**Table of birefringence, minimum optical phonon frequency and refractive index for crystals that contain oxygen**

For 13 crystals that contain oxygen, we calculated the birefringence, minimum optical phonon frequency and refractive index with r2SCAN in the unnamed code, and the results are listed in the table.

| crystal | birefringence, extraordinary less ordinary index | min. optical phonon at Γ (cm⁻¹) | long-wavelength refractive index |
|---|---|---|---|
| GeO2 (P3_121) | 0.03 | 121.08 | 1.72 |
| Ba3As2O8 (R-3m) | 0.02 | 49.69 | 1.81 |
| SrCaTi2O6 (I-42m) | 0.01 | -92.02 | 2.38 |
| Mg2SiO4 (spinel) | 0.00 | 207.27 | 1.70 |
| ThO2 (fluorite) | 0.00 | 269.61 | 2.12 |
| Be4Se3O (P-43m) | 0.00 | 154.71 | 2.34 |
| ZnGeO3 (R-3) | -0.04 | 132.44 | 2.00 |
| ScGaO3 (R3c) | -0.05 | 174.67 | 2.07 |
| Sc2AlInO6 (R3) | -0.05 | 171.02 | 2.02 |
| Na2MgC2O6 (R-3) | -0.15 | 108.17 | 1.55 |
| CdTiO3 (R-3) | -0.16 | 114.61 | 2.28 |
| BaBiAsO6 (P312) | -0.28 | 90.63 | 1.95 |
| CaBiAsO6 (P312) | -0.32 | 106.49 | 1.99 |

Knowing the refractive index of a crystal here tells you little about its minimum optical phonon frequency. The refractive index runs from 1.55 for Na2MgC2O6 up to 2.38 for SrCaTi2O6. The frequencies in the phonon table are real except for the negative ones, which mark imaginary frequencies. A single imaginary frequency is enough to show that the structure is not stable in this form.